Crystals that contain aluminium: calculated density, longitudinal speed of sound, formation energy and transverse speed of sound

The table below lists the calculated density, longitudinal speed of sound, formation energy and transverse speed of sound of 15 crystals that contain aluminium. All values were obtained with PET-OMAD-S in UPET 0.3.1.

| crystal | structure | density (g/cm³) | longitudinal speed of sound (km/s) | formation energy (eV/atom) | transverse speed of sound (km/s) |
|---|---|---|---|---|---|
| AlInS3 | Cc | 3.328 | 3.83 | -0.790 | 2.3 |
| AlRh2W | P4/mmm | 12.556 | 5.71 | -0.598 | 3.2 |
| Nb5Al2C3 | R-3m | 6.719 | 6.90 | -0.591 | 4.1 |
| La2AlSi | Amm2 | 5.212 | 4.10 | -0.571 | 2.0 |
| Al4Sb2AsP | Cm | 3.787 | 5.26 | -0.278 | 2.9 |
| Al3Ag | Cu3Au type | 4.797 | 5.31 | 0.027 | 2.6 |
| MgAlAu2 | P6_3/mmc | 10.499 | 3.95 | -0.526 | 2.0 |
| Li2AlPb | P4/mmm | 5.596 | 3.27 | -0.153 | 1.8 |
| Al2RhRu | P4/mmm | 8.172 | 6.46 | -0.897 | 3.6 |
| AlGaInB5N8 | Pm | 4.767 | 8.86 | -0.627 | 4.7 |
| SrAlSnH | P3m1 | 4.544 | 4.21 | -0.482 | 2.5 |
| Al5In2P7 | R3m | 3.165 | 6.31 | -0.444 | 3.4 |
| AlGa4In3As8 | Pm | 5.246 | 4.38 | -0.268 | 2.4 |
| Al2InSbAs2 | P3m1 | 4.619 | 4.37 | -0.221 | 2.3 |
| Al3Cu | C2/m | 4.078 | 5.80 | -0.041 | 2.9 |

In general, the longitudinal speed of sound is higher where the transverse speed of sound is higher, although the trend is not strict. An exception is AlInS3: its transverse speed of sound is higher than that of La2AlSi (2.3 km/s against 2.0 km/s), yet its longitudinal speed of sound is lower (3.83 km/s against 4.10 km/s). The highest longitudinal speed of sound in the table belongs to AlGaInB5N8 (8.86 km/s), and the lowest belongs to Li2AlPb (3.27 km/s).